Below are the bulk modulus, Poisson's ratio and mean nearest-neighbour distance of 18 crystals that contain gallium, all calculated in UPET at the PET-MAD-S 1.6+D3(BJ) level.

| crystal | structure | bulk modulus (GPa) | Poisson's ratio | mean nearest-neighbour distance (Å) |
|---|---|---|---|---|
| Al2GaB3P6 | Cm | 103.04 | 0.199 | 2.07 |
| Sc5GaN6 | C2/m | 208.64 | 0.206 | 2.19 |
| Ga6Te4SeS | Cm | 20.55 | 0.234 | 2.48 |
| Ga4Te2SeS | P3m1 | 29.93 | 0.234 | 2.48 |
| Ga4Te3Se | P-6m2 | 27.78 | 0.239 | 2.52 |
| GaP | zinc blende | 80.94 | 0.242 | 2.35 |
| AlGa2N3 | P3m1 | 197.60 | 0.251 | 1.91 |
| AlGa3P2N2 | Cm | 121.07 | 0.253 | 2.04 |
| Al2Ga3Sb3As2 | Imm2 | 57.50 | 0.255 | 2.52 |
| Al4GaInN6 | P1 | 193.92 | 0.258 | 1.91 |
| Ga2In2SeS3 | P3m1 | 33.58 | 0.267 | 2.46 |
| Al3Ga3Sb3As2P | P31m | 63.58 | 0.269 | 2.47 |
| Ga2HgS4 | Aem2 | 43.90 | 0.277 | 2.30 |
| Al2Ga2InSb5 | Cm | 49.76 | 0.279 | 2.66 |
| GaIn2As2P | P-4m2 | 63.40 | 0.282 | 2.51 |
| Al3GaIn2N6 | P31c | 187.55 | 0.283 | 1.93 |
| GaIn4Sb4P | Cm | 48.79 | 0.291 | 2.64 |
| Ga2Te2ICl | P2/m | 18.63 | 0.306 | 2.45 |

Where the bulk modulus is higher, the mean nearest-neighbour distance tends to be smaller. Compare Al2Ga2InSb5 and Ga2Te2ICl: the bulk modulus is 49.76 GPa against 18.63 GPa, so higher for Al2Ga2InSb5, but the mean nearest-neighbour distance of Al2Ga2InSb5, 2.66 Å, is larger than the 2.45 Å of Ga2Te2ICl. The same holds for GaIn4Sb4P relative to Ga6Te4SeS: with 48.79 GPa against 20.55 GPa, GaIn4Sb4P has the higher bulk modulus, and its mean nearest-neighbour distance is nevertheless larger, at 2.64 Å against 2.48 Å.